This data set lists the density, volume per atom and formation energy of 8 crystals of two elements, all calculated with PET-OMAD-S in UPET.

| crystal | structure | density (g/cm³) | volume per atom (Å³) | formation energy (eV/atom) |
|---|---|---|---|---|
| AgSn | NiAs type | 8.4 | 22.484 | 0.01 |
| Ru11Mo | R32 | 12.4 | 13.463 | −0.01 |
| Cu2Pt | CdI2 type | 13.9 | 12.825 | −0.09 |
| TiCu2 | Cmcm | 7.5 | 12.845 | −0.12 |
| Li2Ga | Cmcm | 3.1 | 14.960 | −0.31 |
| AlAu2 | I4/mmm | 14.5 | 16.095 | −0.35 |
| MgPd3 | Cmmm | 9.6 | 14.910 | −0.44 |
| Ga7Pt3 | Im-3m | 10.6 | 16.825 | −0.54 |

In this table, the volume per atom and the formation energy show no clear relation to each other. The formation energy is highest for AgSn, with 0.01 eV/atom, and lowest for Ga7Pt3, with −0.54 eV/atom.